## Crystals of space group R3m: minimum direct gap and formation energy

Listed below are the minimum direct gap and formation energy of 6 crystals of space group R3m. The numbers come from calculations with PBE as the method and Quantum ESPRESSO 7.5 as the code. Unlike the other columns, the mean atomic mass needs no calculation. It is fixed by the chemical formula.

| crystal | minimum direct gap (eV) | mean atomic mass (u) | formation energy (eV/atom) |
|---|---|---|---|
| MgHfZn3O6 | 1.7 | 45 | -2.14 |
| Al4GaN5 | 3.0 | 25 | -1.18 |
| Al4GaP5 | 2.1 | 33 | -0.59 |
| Al4GaAs5 | 1.1 | 55 | -0.46 |
| Al4GaSbAs4 | 0.2 | 60 | -0.37 |
| Al6InSb7 | 0.7 | 81 | -0.15 |

In most pairs of crystals, the one with the higher mean atomic mass has the smaller minimum direct gap. The tendency does not hold for Al6InSb7 compared with Al4GaSbAs4. With 81 u its mean atomic mass is higher than the 60 u of Al4GaSbAs4, while its minimum direct gap of 0.7 eV is larger than 0.2 eV. The largest minimum direct gap in this set belongs to Al4GaN5 (3.0 eV) and the smallest to Al4GaSbAs4 (0.2 eV). Moving one element down its group gives the series Al4GaN5 3.0 eV, Al4GaP5 2.1 eV, Al4GaAs5 1.1 eV, and the minimum direct gap falls throughout.